Calculated with EAM in LAMMPS: mean nearest-neighbour distance and surface energy of 10 films that contain palladium.

```
crystal,crystal structure,film,mean nearest-neighbour distance (Å),surface energy (J/m²)
Au4Pd(001),C2/m,6.0 Å,2.73,1.2
AgAu3Pd2(010),C2/m,12.8 Å,2.75,1.4
Ag2Pd(100),C2/m,4.6 Å,2.71,1.1
PdPt(100),P4/nmm,4.1 Å,2.63,2.2
Au3Pd2(100),C2/m,4.0 Å,2.70,1.3
MgPd2Pt5(100),I4/mmm,5.8 Å,2.68,1.8
PdPt4(100),C2/m,8.0 Å,2.66,2.3
Au2Pd(001),I4/mmm,17.8 Å,2.79,1.1
CoNi2Pd(010),C2/m,3.9 Å,2.47,2.0
Pd2Pt3(100),C2/m,4.0 Å,2.67,2.2
```

Au2Pd(001) has the largest mean nearest-neighbour distance in the table, 2.79 Å. CoNi2Pd(010) has the smallest, 2.47 Å. The table shows a tendency: a higher surface energy goes mostly with a smaller mean nearest-neighbour distance. The tendency does not always hold. For AgAu3Pd2(010), the surface energy is higher than for Ag2Pd(100) (1.4 J/m² against 1.1 J/m²), and still its mean nearest-neighbour distance is larger (2.75 Å against 2.71 Å). Also against the tendency: PdPt4(100) has a higher surface energy than CoNi2Pd(010) (2.3 J/m² and 2.0 J/m²), while its mean nearest-neighbour distance is larger (2.66 Å and 2.47 Å).